## Films with (001) faces: ionisation energy, electron affinity, mean nearest-neighbour distance and minimum direct gap

The table below lists the ionisation energy, electron affinity, mean nearest-neighbour distance and minimum direct gap of 10 films with (001) faces, all calculated with r2SCAN in VASP.

```
crystal        crystal structure    film  ionisation energy (eV)  electron affinity (eV)  mean nearest-neighbour distance (Å)  minimum direct gap (eV)
SnO2(001)               P4_2/mnm   8.0 Å                    6.69                   5.626                               2.0039                     1.07
CdO(001)               rock salt  11.8 Å                    4.98                   4.788                               2.3578                     1.51
SiGeO4(001)                   C2  19.0 Å                    8.42                   4.756                               1.6436                     3.67
Pb3TeSe2(001)               Immm  19.8 Å                    4.57                   4.007                               3.0066                     0.56
Hf2N2O(001)                 C2/c   7.2 Å                    7.38                   3.875                               2.0451                     3.54
SnSe(001)              rock salt  12.0 Å                    4.33                   3.421                               2.7148                     0.91
PbS(001)               rock salt   5.9 Å                    4.66                   2.550                               2.6588                     2.12
NaSbO2(001)                 C2/c   4.4 Å                    5.11                   2.135                               2.0193                     2.99
HfO2(001)               P4_2/mnm   9.6 Å                    6.24                   1.718                               1.9669                     4.57
NaMgF3(001)                 Pnma   8.0 Å                    8.41                   1.656                               2.0020                     6.75
```

If you compare two crystals from the table, the one with the higher ionisation energy usually has the smaller mean nearest-neighbour distance. Compare Hf2N2O(001) with HfO2(001). Although Hf2N2O(001) has a higher ionisation energy (7.38 eV versus 6.24 eV), its mean nearest-neighbour distance is larger (2.0451 Å versus 1.9669 Å).